The following table contains calculated values of effective electron mass, minimum direct gap and effective hole mass for 11 crystals that contain gallium. The calculations were carried out in CP2K 2026.2 with LDA. For the relaxation of the crystal structures, which was done before these calculations, r2SCAN had been used. Unlike the other values, the mean atomic mass is not a calculated result. It is taken from the formula.

```
crystal,electron mass (mₑ),minimum direct gap (eV),mean atomic mass (u),hole mass (mₑ)
Zn3GaInO6 (R3m),0.1,0.36,43.33,0.51
Ga5InP6 (P3m1),0.2,0.74,54.11,0.27
Al2Ga3N5 (I-4m2),0.2,2.59,33.32,0.50
AlGa5N6 (R3),0.2,2.24,38.30,0.47
Ga2CdO4 (spinel),0.2,1.75,45.12,1.49
Al3GaInP5 (R3m),0.4,1.16,42.04,0.31
GaBiTeS2 (Imm2),0.8,1.10,94.08,1.34
Al4Ga3InN8 (Cm),0.2,2.15,34.00,0.77
Al2Ga2As3P (P-4m2),0.1,1.07,56.14,0.18
YScGaN3 (Imm2),0.3,1.48,40.93,0.46
Ga3B2N5 (I-4m2),0.4,2.97,30.08,0.52
```

The smallest minimum direct gap in this set, 0.36 eV, belongs to Zn3GaInO6, and the largest minimum direct gap, 2.97 eV, belongs to Ga3B2N5. As a rule, crystals with a higher mean atomic mass are seen to have a smaller minimum direct gap, although there are exceptions. Not all crystals follow the trend, as GaBiTeS2 and Zn3GaInO6 show. The mean atomic mass is higher for GaBiTeS2 (94.08 u versus 43.33 u), but the minimum direct gap of GaBiTeS2, 1.10 eV, is larger than that of Zn3GaInO6, 0.36 eV. The table can be split into the 5 crystals that contain nitrogen and the rest. The mean minimum direct gap is 2.29 eV for the first group and 1.03 eV for the second.